For 18 point defects in crystals that contain iron, the change in volume per atom and distance to the site's neighbours were computed with MACE-MPA-0 using MACE, and the results are collected in the following table.

| crystal | crystal structure | defect | change in volume (%) | mean distance to neighbours (Å) |
|---|---|---|---|---|
| ErYFe4 | F-43m | Zr-doped, cell of 24 atoms | -1.21 | 3.0118 |
| TaMnFe4 | P6_3mc | 16.7% Hf | 0.94 | 2.8446 |
| Fe3Sn | P6_3/mmc | 25% Zn | -3.43 | 2.6913 |
| Fe3CoNi3Pt5 | P2/m | 8.33% Al | 0.07 | 2.6723 |
| CrFeRh2 | I4/mmm | 12.5% Ir | -0.05 | 2.6541 |
| Fe2Ni3Pt3 | P4mm | 16.7% Cu | 0.48 | 2.6338 |
| Fe2CoNi3Pt2 | C2/m | 25% Zn | 0.48 | 2.6312 |
| MnFe2Ni9 | P4/mmm | 5.56% Au | 3.16 | 2.6059 |
| FeCo4Ni | P3m1 | 6.25% Ga, +1% biaxial strain in the (0001) plane | 0.51 | 2.5075 |
| FeCo | CsCl type | Cr-doped, cell of 32 atoms | -0.04 | 2.4837 |
| FeAs2 | Pnnm | Rh-doped, cell of 24 atoms | 2.26 | 2.4548 |
| FeS2 | Pnnm | Bi-doped, +2% biaxial strain in the (001) plane, cell of 24 atoms | 1.68 | 2.4513 |
| FePdSi4 | R-3m | Ni-doped, cell of 24 atoms | -2.19 | 2.3746 |
| LaFe4Sb12 | Im-3 | 4.17% Si | -1.10 | 2.3653 |
| InFeO3 | R3c | 25% Cd | 3.72 | 2.3015 |
| Fe3CoB4 | Amm2 | Mn-doped, cell of 24 atoms | -0.34 | 2.1426 |
| FeCoB | Ima2 | 12.5% C | -0.59 | 2.1364 |
| BiFeO3 | R3c | Ti-doped, cell of 30 atoms | 0.31 | 2.0210 |

When the distance to the site's neighbours is compared with the change in volume per atom across the table, no systematic trend emerges. The smallest change in volume per atom was calculated for Fe3Sn with 25% Zn, -3.43 %, whereas InFeO3 with 25% Cd reaches the largest change in volume per atom in the set, 3.72 %.